The table lists bulk modulus, transverse speed of sound, shear modulus and effective hole mass for 9 crystals that contain rubidium, calculated with PBEsol in GPAW.

```
crystal	bulk modulus (GPa)	transverse speed of sound (km/s)	shear modulus (GPa)	hole mass (mₑ)
RbPbI3 (cubic perovskite)	17	1.237	7.0	0.108
CsRbAgSbCl6 (F-43m)	31	1.661	10.4	0.355
Rb2KNaS6 (Cm)	19	1.864	9.4	2.435
RbBiTe2 (P6_3/mmc)	28	1.555	14.7	1.142
RbLiSe (P4/nmm)	24	1.980	14.3	0.882
RbKS3 (Cmc2_1)	18	1.950	10.2	2.470
RbH (rock salt)	13	1.824	9.2	0.785
RbNaS3 (Cmc2_1)	18	1.954	9.6	2.601
Rb2GaInSe4 (I-42m)	23	1.643	13.2	0.573
```

For the effective hole mass, the two ends of the table are RbPbI3 at 0.108 mₑ and RbNaS3 at 2.601 mₑ. The effective hole mass and the transverse speed of sound tend to rise together: a larger effective hole mass usually comes with a higher transverse speed of sound.

Compare Rb2KNaS6 with RbLiSe. With 2.435 mₑ, Rb2KNaS6 has a larger effective hole mass than RbLiSe (0.882 mₑ), and still its transverse speed of sound of 1.864 km/s is lower than that of RbLiSe, which is 1.980 km/s. A mean effective hole mass of 2.502 mₑ holds for the 3 crystals that contain sulfur, compared with 0.641 mₑ for the others.